The table lists the maximum shift of a host atom and density of states near the Fermi level of 12 point defects in crystals that contain carbon, which we calculate with PBE in GPAW 26.7.0.

| crystal | crystal structure | defect | max. shift of a host atom (Å) | DOS within 0.4 eV of the Fermi level (states/eV per atom) |
|---|---|---|---|---|
| SiGe4C | P3m1 | Si-on-C antisite, cell of 24 atoms | 0.345 | 0.113 |
| Ge3C | R3m | Ge vacancy (next to 1 C), cell of 27 atoms | 0.533 | 0.183 |
| Si7C | P-43m | C-on-Si antisite (next to 1 C), cell of 32 atoms | 0.322 | 0.100 |
| Si3Ge2C | Imm2 | C-on-Ge antisite, cell of 30 atoms | 0.378 | 0.079 |
| TaNb2C3 | P-3m1 | C vacancy (next to 3 Nb and 3 Ta), cell of 23 atoms | 0.043 | 0.382 |
| Ta2VC3 | P-3m1 | H interstitial, cell of 25 atoms | 0.189 | 0.353 |
| Hf3WC4 | R-3m | C vacancy (next to 6 Hf), cell of 31 atoms | 0.083 | 0.258 |
| MoSi3C4 | P3m1 | Mo-on-Si antisite (site 2 of 3), cell of 32 atoms | 0.098 | 0.357 |
| Y2C2IBr | – | Br-on-I antisite, sheet, cell of 24 atoms | 0.014 | 0.271 |
| Si3Ge3SnC | R3m | Si-on-C antisite, cell of 32 atoms | 0.358 | 0.053 |
| Si4GeC3 | P-43m | Si-on-C antisite, cell of 64 atoms | 0.334 | 0.119 |
| Si2GeC | P3m1 | Li interstitial, cell of 33 atoms | 0.205 | 0.198 |

As a tendency, the table pairs a higher density of states near the Fermi level with a smaller maximum shift of a host atom. The tendency does not hold for the Ge vacancy in Ge3C and the C-on-Si antisite in Si7C. Although the Ge vacancy in Ge3C has the higher density of states near the Fermi level of the two, 0.183 states/eV per atom against 0.100 states/eV per atom, its maximum shift of a host atom of 0.533 Å is larger than the 0.322 Å of the C-on-Si antisite in Si7C. A second exception involves the H interstitial in Ta2VC3 and the C vacancy in Hf3WC4: the H interstitial in Ta2VC3 has the higher density of states near the Fermi level (0.353 states/eV per atom against 0.258 states/eV per atom), yet its maximum shift of a host atom is larger than that of the C vacancy in Hf3WC4 (0.189 Å against 0.083 Å). Averaged over the 6 crystals that contain germanium, the density of states near the Fermi level is 0.124 states/eV per atom, against 0.287 states/eV per atom for the remaining crystals. The C vacancy in TaNb2C3 has the highest density of states near the Fermi level in the table, 0.382 states/eV per atom, and the Si-on-C antisite in Si3Ge3SnC has the lowest density of states near the Fermi level, 0.053 states/eV per atom.